Computed minimum direct gap, energy above the bulk and mean nearest-neighbour distance for sheets that contain tellurium

These are calculated values, not measured ones: minimum direct gap, energy above the bulk and mean nearest-neighbour distance for 7 sheets that contain tellurium, computed with PBE+D4 using VASP 6.6.1.

| crystal | form | minimum direct gap (eV) | energy above the bulk (J/m²) | mean nearest-neighbour distance (Å) |
|---|---|---|---|---|
| In2TeSe | single layer | 1.1 | 0.31 | 2.752 |
| Sb2TeSe2 | 3 layers | 0.3 | 0.42 | 2.876 |
| Sb2Te3 | 2 layers | 0.7 | 0.54 | 2.901 |
| Sb2Te2Se | 3 layers | 0.2 | 0.58 | 2.961 |
| Bi2Te2Se | 3 layers | 0.4 | 0.42 | 3.054 |
| Bi2Te3 | 3 layers | 0.5 | 0.44 | 3.099 |
| BiTeI | single layer | 2.0 | 0.30 | 3.113 |

BiTeI has the largest minimum direct gap in the table at 2.0 eV, and Sb2Te2Se the smallest minimum direct gap at 0.2 eV. There is a tendency for the minimum direct gap to be smaller where the energy above the bulk is higher. Sb2Te3 has a higher energy above the bulk than Sb2TeSe2 (0.54 J/m² vs. 0.42 J/m²), yet the minimum direct gap of Sb2Te3 is larger: 0.7 eV vs. 0.3 eV. Split the table into the 3 crystals that contain antimony and the others: the mean minimum direct gap is 0.4 eV for the first group and 1.0 eV for the second.